This table covers 6 crystals of the CsCl type that contain gallium. Their formation energy, density and lattice parameter a come from PET-MAD-S 1.6 calculations run in UPET 0.3.1.

<table>
<tr><th>crystal</th><th>formation energy (eV/atom)</th><th>density (g/cm³)</th><th>a (Å)</th></tr>
<tr><td>GaBi</td><td>0.27</td><td>9.131</td><td>3.701</td></tr>
<tr><td>GaRh</td><td>-0.74</td><td>10.648</td><td>2.997</td></tr>
<tr><td>GaPb</td><td>0.19</td><td>9.038</td><td>3.705</td></tr>
<tr><td>ScGa</td><td>-0.62</td><td>5.105</td><td>3.341</td></tr>
<tr><td>GaSb</td><td>0.28</td><td>6.855</td><td>3.593</td></tr>
<tr><td>GaIr</td><td>-0.44</td><td>15.741</td><td>3.023</td></tr>
</table>

The lattice parameter a and the formation energy mostly rise together across the table. GaPb and GaSb run against this tendency: GaPb has the larger lattice parameter a (3.705 Å against 3.593 Å), yet its formation energy is lower, 0.19 eV/atom against 0.28 eV/atom.